### Table of band gaps for crystals of space group P3m1 that contain germanium

Using PySCF with PW91, the band gaps were computed for 8 crystals of space group P3m1 that contain germanium. The table below summarises the results. The structures used here had previously been relaxed with PBEsol. The column of mean atomic mass followed from the formula alone and was not part of the calculated results.

| crystal | band gap (eV) | mean atomic mass (u) |
|---|---|---|
| Si3GeC4 | 2.07 | 26 |
| Si5Ge | 0.59 | 36 |
| Si3Ge2C | 0.00 | 40 |
| SiGe | 0.39 | 50 |
| Si3Ge5 | 0.28 | 56 |
| SiGe2Sn | 0.00 | 73 |
| YbGeP2 | 0.00 | 77 |
| SiGe2Pb | 0.00 | 95 |

A smaller band gap was usually found in the crystals whose mean atomic mass was higher. Compared with Si3Ge2C, Si3Ge5 had a higher mean atomic mass, 56 u against 40 u, and yet a larger band gap, 0.28 eV against 0.00 eV, contrary to the tendency.